### Crystals of space group Fm-3m: formation energy, static permittivity and lattice parameter a

For 7 crystals of space group Fm-3m I calculated formation energy, static permittivity and lattice parameter a with LDA. The runs were done in the unnamed code, and the results are in the table.

```
crystal,formation energy (eV/atom),static relative permittivity,a (Å)
Rb2TeBr6,-1.3431,10.53,10.423
Rb2TeCl6,-1.4887,8.57,9.887
CaTiF6,-3.8489,6.18,8.106
CaZrF6,-4.0300,5.69,8.395
CaHfF6,-4.0469,5.50,8.372
CaSnF6,-3.2506,4.72,8.303
CaSiF6,-3.7563,4.31,7.750
```

The highest static permittivity in the table belongs to Rb2TeBr6 (10.53), the lowest to CaSiF6 (4.31). In most cases, the crystal with the higher static permittivity also has the larger lattice parameter a. The tendency breaks for CaTiF6 and CaHfF6. Although the static permittivity of CaTiF6 (6.18) is higher than that of CaHfF6 (5.50), the lattice parameter a of CaTiF6 (8.106 Å) is smaller than that of CaHfF6 (8.372 Å). Static permittivity decreases steadily down the group: CaTiF6 6.18, CaZrF6 5.69, CaHfF6 5.50.